Calculations with HSE06 in VASP supply the refractive index at 193 nm, extinction coefficient at 589 nm and mean nearest-neighbour distance of the 8 crystals that contain phosphorus gathered in the following table. As for the mean atomic mass, it follows from the formula and involves no calculation.

| crystal | structure | mean atomic mass (u) | refractive index at 193 nm | extinction coefficient at 589 nm | mean nearest-neighbour distance (Å) |
|---|---|---|---|---|---|
| MgPbP2 | I-42d | 73 | 1.800 | 0.5 | 2.5593 |
| CdGeP2 | I-42d | 62 | 2.020 | 0.1 | 2.3920 |
| MgAs2P2 | P2_1/c | 47 | 2.280 | 0.2 | 2.3519 |
| MgSiP2 | I-42d | 29 | 2.301 | 0.0 | 2.3205 |
| MgBeGe2P4 | I-4 | 38 | 2.179 | 0.0 | 2.2752 |
| Mg2AsP7 | P1 | 34 | 2.540 | 0.1 | 2.2736 |
| MgP4 | P2_1/c | 30 | 2.580 | 0.1 | 2.2609 |
| BeGeP2 | I-42d | 36 | 2.442 | 0.0 | 2.2046 |

The refractive index at 193 nm ranges from 1.800 for MgPbP2 to 2.580 for MgP4. As a rule, the mean nearest-neighbour distance tends to be smaller where the refractive index at 193 nm is higher. For MgAs2P2, the refractive index at 193 nm of 2.280 exceeds the 2.179 of MgBeGe2P4, yet its mean nearest-neighbour distance is larger, 2.3519 Å against 2.2752 Å, contrary to the trend.